Point defects in crystals that contain oxygen and their defect formation energy, outward shift of the neighbours and maximum shift of a host atom

Below you'll find defect formation energy, outward shift of the neighbours and maximum shift of a host atom for 7 point defects in crystals that contain oxygen. These are calculated values. I used SIESTA with PBEsol+D3(BJ).

```
crystal   crystal structure                                                                 defect  defect formation energy (eV)  mean outward shift of neighbours (Å)  max. shift of a host atom (Å)
Zn5CdO6                  R3                             Zn vacancy (site 3 of 3), cell of 23 atoms                           6.1                                   0.2                           0.46
MgZnO2               Pmn2_1  Zn vacancy, +0.8% biaxial strain in the (001) plane, cell of 31 atoms                           6.5                                   0.1                           0.33
LiO                P6_3/mmc                                            O vacancy, cell of 31 atoms                           1.2                                  −0.2                           0.22
Li2O           antifluorite                                           Li vacancy, cell of 47 atoms                           4.0                                   0.1                           0.20
Si3SnO8                Cmmm                             O vacancy (next to 3 Si), cell of 23 atoms                           6.7                                   0.0                           0.10
MgO                   Pm-3n                                            O vacancy, cell of 23 atoms                           0.9                                   0.0                           0.05
La2Sn2O7              Fd-3m                             O vacancy (next to 4 La), cell of 43 atoms                           7.4                                   0.0                           0.05
```

Sorting by outward shift of the neighbours doesn't put the defect formation energies in any clear order. The defect energies assume neutral defects. Atoms are exchanged with the pure elements.